None of the numbers below were measured. The Debye temperature and minimum optical phonon frequency of these 10 crystals that contain tantalum were calculated with SevenNet-0 in SevenNet 0.13.0. The average atomic mass comes from the chemical formula rather than from the calculations.

```
crystal	elastic Debye temperature (K)	min. optical phonon at Γ (cm⁻¹)	mean atomic mass (u)
Ta3Nb (P4/mmm)	110	62.09	158.9
TaW6 (Fmmm)	175	24.78	183.4
Mg4Ta2Se9 (P-3c1)	190	22.55	78.0
TaNbW2 (P4/mmm)	222	55.78	160.4
TaNbW4 (F-43m)	242	35.25	168.2
TaVSi4 (C2/m)	425	120.75	57.4
HfTa2Nb4N7 (C2/m)	448	71.37	72.1
HfTa3C4 (Pm-3m)	464	62.95	96.2
Ta2NbC3 (Immm)	491	64.71	81.8
Ti3TaC4 (Pm-3m)	666	144.72	46.6
```

Of all the crystals here, Ti3TaC4 has the highest Debye temperature (666 K) and Ta3Nb the lowest (110 K). A higher Debye temperature mostly comes with a higher minimum optical phonon frequency. Not every crystal fits. Mg4Ta2Se9 has a Debye temperature of 190 K and Ta3Nb one of 110 K, so the Debye temperature of Mg4Ta2Se9 is higher. Yet the minimum optical phonon frequency of Mg4Ta2Se9 is lower: 22.55 cm⁻¹ against 62.09 cm⁻¹. HfTa3C4 and TaVSi4 break the pattern too: HfTa3C4 has the higher Debye temperature (464 K against 425 K), yet its minimum optical phonon frequency is lower than that of TaVSi4 (62.95 cm⁻¹ against 120.75 cm⁻¹). Averaged over the 3 crystals that contain carbon, the Debye temperature is 540 K. Averaged over all the others, it is 259 K.